### Maximum shift of a host atom, defect formation energy and outward shift of the neighbours of indium vacancies

For 13 indium vacancies, the maximum shift of a host atom, defect formation energy and outward shift of the neighbours were calculated with r2SCAN. The calculations were run in VASP 6.6.1, and the results are collected in the table below.

| crystal | crystal structure | defect | max. shift of a host atom (Å) | defect formation energy (eV) | mean outward shift of neighbours (Å) |
|---|---|---|---|---|---|
| Al2In2P3N | P3m1 | In vacancy (next to 3 N and 1 P), cell of 31 atoms | 0.40 | 4.555 | 0.2 |
| Sc2AlInO6 | R3 | In vacancy, cell of 39 atoms | 0.37 | 8.057 | 0.2 |
| ScInN2 | R-3m | In vacancy, cell of 27 atoms | 0.13 | 5.227 | 0.1 |
| Sc2AlIn2N5 | C2/m | In vacancy, cell of 29 atoms | 0.18 | 4.799 | 0.1 |
| AlGa3In4N8 | P3m1 | In vacancy (site 2 of 4), cell of 47 atoms | 0.14 | 6.285 | 0.1 |
| Y3InC | Pm-3m | In vacancy, cell of 34 atoms | 0.08 | 4.319 | 0.1 |
| Hf2InC | P6_3/mmc | In vacancy, cell of 31 atoms | 0.03 | 3.062 | 0.0 |
| In6AsP5 | C222 | In vacancy (next to 4 P), cell of 23 atoms | 0.10 | 4.699 | -0.1 |
| GaIn3P4 | Cm | In vacancy (site 1 of 3), cell of 31 atoms | 0.41 | 4.384 | -0.1 |
| Ga2InP3 | Cmc2_1 | In vacancy, cell of 23 atoms | 0.22 | 4.320 | -0.1 |
| Cr6InSi | Pm-3 | In vacancy, cell of 31 atoms | 0.15 | 2.138 | -0.2 |
| In3SbAs2 | Cm | In vacancy (site 5 of 6), cell of 23 atoms | 0.23 | 3.644 | -0.2 |
| InAlSb2 | P-4m2 | In vacancy, cell of 31 atoms | 0.39 | 2.953 | -0.3 |

The outward shift of the neighbours does not follow the maximum shift of a host atom in any evident way. The maximum shift of a host atom ranges from 0.03 Å for the In vacancy in Hf2InC to 0.41 Å for the In vacancy in GaIn3P4.

The defect energies are for neutral defects. They refer to atoms exchanged with the pure elements.